**Films that contain vanadium compared by surface energy, work function and maximum atomic spin moment**

Using GPAW 26.7.0, the surface energy, work function and maximum atomic spin moment of 11 films that contain vanadium were calculated with PBE. The results are set out in the table below.

| crystal | crystal structure | film | surface energy (J/m²) | work function (eV) | max. spin moment of an atom (μB) |
|---|---|---|---|---|---|
| VCo2Si(110) | Heusler | 4.0 Å | 1.9 | 4.648 | 0.320 |
| VFeCoSi(110) | F-43m | 4.0 Å | 2.1 | 4.576 | 0.438 |
| VCo2Sn(110) | Heusler | 6.4 Å | 1.6 | 4.460 | 0.877 |
| VO2(100) | P4_2/mnm | 4.6 Å | 0.6 | 5.519 | 1.020 |
| TiVGe4(110) | F222 | 8.6 Å | 1.5 | 4.003 | 1.427 |
| V2O3(0001) | R-3c | 7.2 Å | 1.4 | 3.280 | 1.718 |
| TaVO4(100) | Cmmm | 9.9 Å | 1.0 | 4.224 | 2.130 |
| VAlBi(0001) | P3_112 | 7.2 Å | 0.7 | 4.069 | 2.233 |
| VF2(001) | rutile | 4.9 Å | 1.0 | 2.769 | 2.636 |
| VAg3(111) | Cu3Au type | 9.5 Å | 1.0 | 4.339 | 2.654 |
| VCr2Te4(001) | C2/m | 12.3 Å | 0.8 | 4.763 | 3.258 |

There is a tendency for maximum atomic spin moment and surface energy to run in opposite directions: a larger maximum atomic spin moment generally comes with a lower surface energy. The tendency has exceptions. One is VF2(001), which has a larger maximum atomic spin moment than VO2(100) (2.636 μB against 1.020 μB) but a surface energy of 1.0 J/m², higher than the 0.6 J/m² of VO2(100).